### Films that contain copper compared by density of states near the Fermi level and maximum atomic spin moment

For 11 films that contain copper, the density of states near the Fermi level and maximum atomic spin moment were calculated with r2SCAN in VASP. The results are listed in the table below. The structures used here come from an earlier relaxation with PBEsol.

| crystal | crystal structure | film | DOS within 0.2 eV of the Fermi level (states/eV per atom) | max. spin moment of an atom (μB) |
|---|---|---|---|---|
| CoCu4(100) | – | 7 Å, Cu at the surface | 0.460 | 1.95 |
| CoCu(100) | C2/m | 16.2 Å | 0.598 | 1.89 |
| NiCu(001) | C2/m | 17.0 Å | 0.917 | 0.62 |
| MnAl2Cu(110) | P4/mmm | 5.9 Å | 0.471 | 3.41 |
| NiCu2(100) | Immm | 3.7 Å | 0.509 | 0.68 |
| Ni2Cu3(110) | I4/mmm | 3.5 Å | 0.804 | 0.68 |
| AlCo2Cu2(110) | Imm2 | 6.2 Å | 0.562 | 1.89 |
| Ni3Cu2Ag(11-20) | – | 7 Å, Ag at the surface | 0.764 | 0.65 |
| CoNiCu(110) | Imm2 | 10.1 Å | 0.772 | 1.95 |
| AlCoCu(110) | half-Heusler | 3.9 Å | 0.579 | 1.59 |
| CoCu2(100) | I4/mmm | 3.7 Å | 0.439 | 1.99 |

The density of states near the Fermi level ranges from 0.439 states/eV per atom for CoCu2(100) to 0.917 states/eV per atom for NiCu(001). In most of the table, where the maximum atomic spin moment is larger, the density of states near the Fermi level is lower.

CoNiCu(110) and NiCu2(100) run against this tendency. Although the maximum atomic spin moment of CoNiCu(110) is larger, 1.95 μB as against 0.68 μB, its density of states near the Fermi level (0.772 states/eV per atom) is higher than that of NiCu2(100) (0.509 states/eV per atom). The 5 crystals that contain nickel have a mean density of states near the Fermi level of 0.753 states/eV per atom. For the others the mean is 0.518 states/eV per atom.